**Worked example: change in volume per atom and distance to the site's neighbours for point defects in crystals that contain sulfur**

Each row of the table is one of 15 point defects in crystals that contain sulfur. The columns give change in volume per atom and distance to the site's neighbours, calculated with PET-MAD-S 1.6+D3(BJ) and the program UPET 0.3.1.

```
crystal,crystal structure,defect,change in volume (%),mean distance to neighbours (Å)
ZrTiSe2S2,P3m1,"12.5% As, −3% biaxial strain in the (0001) plane",-0.81,2.6795
WTeS,C2/m,25% In,7.58,2.4756
MoSeS,P-3m1,25% Bi,6.73,2.9369
MgZnCd2S4,Pm,"12.5% Cl, −1.2% biaxial strain in the (001) plane",2.29,2.6696
Mg3Zn3SeS5,P3m1,"Hg-doped, cell of 36 atoms",1.57,2.5960
WS2,P6_3/mmc,"Cl-doped, +2% biaxial strain in the (0001) plane, cell of 24 atoms",0.34,2.5008
Mo4Se3S5,P3m1,5% As,0.35,2.5532
Sb2S3,R-3m,"25% Pb, −0.5% biaxial strain in the (0001) plane",0.17,2.9076
Pd3Pb2S2,R-3m,12.5% As,-1.33,2.6328
Mo4Se7S,P3m1,"Te-doped, cell of 36 atoms",0.99,2.7023
HfSnS4,P2/m,"Sc-doped, +1.5% biaxial strain in the (100) plane, cell of 24 atoms",-0.79,2.5895
MoS2,P6_3/mmc,"As-doped, cell of 24 atoms",0.66,2.5517
AlAgS2,P3m1,25% Ge,1.28,2.4900
WMoSe2S2,P-6m2,"Cr-doped, cell of 24 atoms",-0.72,2.4384
WMoS4,P-6m2,"Se-doped, cell of 24 atoms",0.91,2.5258
```

The change in volume per atom ranges from -1.33 % for Pd3Pb2S2 with 12.5% As to 7.58 % for WTeS with 25% In. So WTeS with 25% In has the largest value, and Pd3Pb2S2 with 12.5% As has the smallest. Plotting the distance to the site's neighbours against the change in volume per atom would give a scattered picture. In this table the two show no clear connection.